# A look at transverse speed of sound and band gap in crystals of two elements

Here 8 crystals of two elements are set side by side by their transverse speed of sound and band gap. Every value was computed with WC using GPAW 26.7.0.

```
crystal,transverse speed of sound (km/s),band gap (eV)
LiBr (rock salt),2.3,4.93
LiI (rock salt),1.9,4.31
BaSe (rock salt),2.1,1.77
SrTe (rock salt),2.1,1.58
NbP (I4_1md),4.2,0.00
LiHg (CsCl type),1.4,0.00
InAs (zinc blende),2.2,0.00
CeS (rock salt),2.8,0.00
```

At one end of the range stands NbP, whose transverse speed of sound of 4.2 km/s is the highest here. At the other end is LiHg, with 1.4 km/s. Knowing the band gap of a crystal here says little about its transverse speed of sound, as the two do not follow each other in any clear way. Averaged over the 3 crystals that contain lithium, the transverse speed of sound comes to 1.9 km/s. The remaining crystals average 2.7 km/s.